For 9 crystals of space group R-3m, the mean nearest-neighbour distance, minimum direct gap and effective hole mass were calculated with PBE, using VASP, and are given below. Unlike the other columns, the mean atomic mass followed directly from the chemical formula.

```
crystal     mean nearest-neighbour distance (Å)  minimum direct gap (eV)  hole mass (mₑ)  mean atomic mass (u)
Li4AgI5                                  3.0234                     2.86            0.97                 77.01
RbYS2                                    2.9179                     2.98            0.58                 59.62
YTlS2                                    2.8855                     2.51            0.35                 89.35
Mg6ZnSe7                                 2.7385                     1.39            0.67                 54.57
LiAuCl2                                  2.6745                     1.41            1.03                 68.70
Y6ScInN8                                 2.4083                     0.90            0.65                 50.33
Sc2Ga2InN5                               2.2119                     1.42            0.69                 41.42
Hf5GeN8                                  2.0939                     0.77            0.63                 76.94
Li6AgBiO6                                2.0260                     0.62            1.76                 32.46
```

The mean nearest-neighbour distance tended to follow the minimum direct gap. Crystals whose minimum direct gap was larger generally showed a larger mean nearest-neighbour distance. One counterexample was Sc2Ga2InN5, whose minimum direct gap of 1.42 eV was larger than that of Mg6ZnSe7, at 1.39 eV. Its mean nearest-neighbour distance, 2.2119 Å, was nevertheless smaller than the 2.7385 Å found for Mg6ZnSe7.

The largest minimum direct gap in the table, 2.98 eV, was found for RbYS2. The smallest, 0.62 eV, was found for Li6AgBiO6. Of the crystals in the table, 3 contain nitrogen. Their minimum direct gap averaged 1.03 eV, whereas the others averaged 1.96 eV.